**Films that contain tellurium: surface energy and band gap**

For 6 films that contain tellurium I calculated the surface energy and band gap with PBEsol+D3, using SIESTA, and collected the results below.

```
crystal,crystal structure,film,surface energy (J/m²),band gap (eV)
Zn3Te2Se(11-20),P3m1,4.3 Å,0.459,2.7
CdTe(11-20),wurtzite,6.9 Å,0.417,2.1
HgCdTe2(100),Pmn2_1,9.2 Å,0.361,1.5
ZnHg2Te3(010),Imm2,6.9 Å,0.391,1.3
Hg5TeSe4(100),I-4m2,4.4 Å,0.361,1.3
HgTe(10-10),wurtzite,12.0 Å,0.346,0.9
```

The surface energy runs from 0.346 J/m² for HgTe(10-10) up to 0.459 J/m² for Zn3Te2Se(11-20). On the whole, band gap goes up with surface energy: where the surface energy is higher, the band gap tends to be larger too. ZnHg2Te3(010) and HgCdTe2(100) go against this. ZnHg2Te3(010) has the higher surface energy of the two (0.391 J/m² against 0.361 J/m²), yet its band gap is smaller: 1.3 eV against 1.5 eV.